Listed below are 7 point defects in crystals that contain tantalum with their defect formation energy and maximum gap near the Fermi level, as computed with PBE in VASP 6.6.1.

| crystal | crystal structure | defect | defect formation energy (eV) | max. gap near the Fermi level (eV) |
|---|---|---|---|---|
| TaNbO5 | P2_1/m | Ta-on-Nb antisite, cell of 28 atoms | -0.556 | 2.0 |
| NaLiTaNbO6 | C2 | Cu interstitial, cell of 31 atoms | 2.700 | 2.1 |
| Sc2TaNbO8 | P2 | Sc vacancy (site 2 of 2), cell of 23 atoms | 13.935 | 3.4 |
| TiTaGaO6 | P4_2nm | Ga-on-Ti antisite, cell of 36 atoms | 5.480 | 1.9 |
| TaNb2BiO10 | Amm2 | O vacancy (site 3 of 6), cell of 27 atoms | -0.856 | 1.6 |
| TaAlN2O | Cc | Al vacancy, cell of 39 atoms | 10.447 | 2.5 |
| Na2TaNbO6 | R-3 | Na-on-Nb antisite, cell of 40 atoms | 13.196 | 2.0 |

The table shows a tendency for the maximum gap near the Fermi level to rise with the defect formation energy. The Ga-on-Ti antisite in TiTaGaO6 and the Ta-on-Nb antisite in TaNbO5 are one exception. The Ga-on-Ti antisite in TiTaGaO6 has the higher defect formation energy of the two, 5.480 eV compared with -0.556 eV, while its maximum gap near the Fermi level, 1.9 eV, is smaller than that of the Ta-on-Nb antisite in TaNbO5, 2.0 eV. The defect formation energy is highest for the Sc vacancy in Sc2TaNbO8, at 13.935 eV, and lowest for the O vacancy in TaNb2BiO10, at -0.856 eV.

The pure elements serve as the reference for exchanged atoms in the defect energies, all defects being neutral.